## Calculated effective electron mass, mean nearest-neighbour distance and effective hole mass for crystals that contain bismuth

We use VASP with rev-vdW-DF2 to calculate the effective electron mass, mean nearest-neighbour distance and effective hole mass of 14 crystals that contain bismuth. The table shows the results.

| crystal | structure | electron mass (mₑ) | mean nearest-neighbour distance (Å) | hole mass (mₑ) |
|---|---|---|---|---|
| Ge3Bi2O9 | P6_3/m | 0.94 | 1.82 | 1.54 |
| Cd3Bi2S2Cl8 | C2/m | 0.77 | 2.62 | 1.73 |
| Bi4SeS3Cl4 | Pm | 0.44 | 2.76 | 0.81 |
| CuBiTeCl2 | Cmcm | 0.35 | 2.74 | 1.14 |
| Bi2Sb2Te3SeS2 | Cm | 0.23 | 2.84 | 0.30 |
| BiTeCl | P6_3mc | 0.19 | 3.00 | 0.70 |
| BiBr | C2/m | 0.17 | 2.96 | 0.43 |
| GeBiSbSe4 | R3m | 0.17 | 2.81 | 0.29 |
| BiCl | C2/m | 0.15 | 2.85 | 0.27 |
| BiSb5Te3Se4S2 | P1 | 0.13 | 2.82 | 0.22 |
| InBi3Se6 | R-3m | 0.12 | 2.87 | 0.27 |
| Ge2BiSbTe5 | P3m1 | 0.11 | 3.02 | 0.06 |
| Ge2BiAsTe5 | P3m1 | 0.10 | 2.97 | 0.06 |
| Bi6Te7Se2 | C2/m | 0.10 | 3.02 | 0.11 |

The mean nearest-neighbour distance and the effective electron mass mostly move in opposite directions: a larger mean nearest-neighbour distance usually comes with a smaller effective electron mass. Compared with BiSb5Te3Se4S2, BiTeCl goes against the trend. It has a larger mean nearest-neighbour distance, 3.00 Å instead of 2.82 Å, and still its effective electron mass of 0.19 mₑ is larger than the 0.13 mₑ of BiSb5Te3Se4S2.

Some of these crystals exist only on paper, and calculations like these do not reveal whether all of them can be made.